# Calculated mean nearest-neighbour distances of crystals of space group Pm

Here are the mean nearest-neighbour distances I calculated for 14 crystals of space group Pm, using PBEsol as implemented in VASP 6.6.1. The mean atomic mass is listed only for reference, since it follows from the formula rather than from the calculations.

| crystal | mean nearest-neighbour distance (Å) | mean atomic mass (u) |
|---|---|---|
| Ta2TeSe2 | 2.61 | 129.5 |
| Ge4BiSb3Se10 | 2.64 | 91.9 |
| HfNiSiGe | 2.45 | 84.5 |
| Co3PtGe4 | 2.35 | 82.8 |
| Al5CuPt2 | 2.55 | 73.6 |
| Cd2Ag4GeSnS8 | 2.39 | 69.0 |
| CoNi2IrSi4 | 2.29 | 60.1 |
| Al2In3AsPN3 | 2.12 | 54.6 |
| K2TaNbS6 | 2.50 | 54.4 |
| Al2In2AsN3 | 2.04 | 50.1 |
| Y4S3O3 | 2.36 | 50.0 |
| CdCu3O4 | 1.94 | 45.9 |
| TaNb3O10 | 1.85 | 44.3 |
| FeCo2NiB4 | 1.95 | 34.5 |

The mean atomic mass and the mean nearest-neighbour distance broadly go together here, so that a higher mean atomic mass usually comes with a larger mean nearest-neighbour distance. An example that does not follow the pattern is Co3PtGe4, whose mean atomic mass of 82.8 u exceeds the 54.4 u of K2TaNbS6, while the mean nearest-neighbour distance of Co3PtGe4 (2.35 Å) is smaller than that of K2TaNbS6 (2.50 Å). No crystal in the table has a mean nearest-neighbour distance above that of Ge4BiSb3Se10, which is 2.64 Å, or below that of TaNb3O10, which is 1.85 Å.